# Calculated bulk modulus and formation energy across crystals that contain selenium

The table below lists the bulk modulus and formation energy of 12 crystals that contain selenium, all calculated with PBE+D3(BJ) in the unnamed plane-wave code.

```
crystal,structure,bulk modulus (GPa),formation energy (eV/atom)
WSeS,P-3m1,61.2,-0.751
W2Te3Se,P-3m1,51.2,-0.170
WSnSeS3,P3m1,48.4,-0.432
PtSnSe2S2,P3m1,42.2,-0.409
Ti4Te3Se3S2,P3m1,37.8,-0.918
Zr2Se3S,Cm,36.8,-1.427
HfSnSe2S2,P3m1,35.3,-0.972
SnSe2,CdI2 type,34.3,-0.371
Zn3CdSe4,I-42m,29.6,-0.453
AlGa3Te2Se2,P3m1,28.9,-0.431
Ga2In2TeSe3,P3m1,27.7,-0.436
In6Te2SeS3,Cm,26.7,-0.442
```

We find no obvious pattern linking the formation energy to the bulk modulus across the table. The mean bulk modulus reaches 53.6 GPa in the 3 crystals that contain tungsten and 33.3 GPa in the remaining crystals. WSnSeS3 and AlGa3Te2Se2 have nearly the same formation energy, -0.432 eV/atom and -0.431 eV/atom, but clearly different bulk moduli, 48.4 GPa and 28.9 GPa. The bulk modulus ranges from 26.7 GPa for In6Te2SeS3 up to 61.2 GPa for WSeS.